## Calculated band gap, electron affinity and ionisation energy of films with (111) faces

Below are the band gap, electron affinity and ionisation energy of 7 films with (111) faces. All values come from calculations with r2SCAN in GPAW. Relaxation of the crystal structures had been done beforehand with PBEsol.

\begin{tabular}{lrrrrr}
\hline
crystal & crystal structure & film & band gap (eV) & electron affinity (eV) & ionisation energy (eV) \\
\hline
Li2O(111) & antifluorite & 15.9 Å & 3.44 & 0.7 & 4.14 \\
Cs2HfCl6(111) & Fm-3m & 11.9 Å & 4.75 & 2.4 & 7.18 \\
Mg2Sn(111) & antifluorite & 15.6 Å & 0.52 & 2.9 & 3.41 \\
Si(111) & diamond & 12.6 Å, H-capped & 1.18 & 3.7 & 4.91 \\
LaB6(111) & Pm-3m & 4.8 Å & 0.34 & 3.8 & 4.13 \\
Ge(111) & diamond & 9.9 Å, H-capped & 0.77 & 3.9 & 4.65 \\
Li3As(111) & Cu3Au type & 4.5 Å & 0.20 & 4.0 & 4.25 \\
\hline
\end{tabular}

- At 4.0 eV, the electron affinity of Li3As(111) is the largest in the set. That of Li2O(111), 0.7 eV, is the smallest.
- Crystals with a larger band gap mostly have a smaller electron affinity.
- With a band gap of 4.75 eV, Cs2HfCl6(111) exceeds Li2O(111) (3.44 eV) in this respect, yet the electron affinity of Cs2HfCl6(111), 2.4 eV, is larger than that of Li2O(111), 0.7 eV.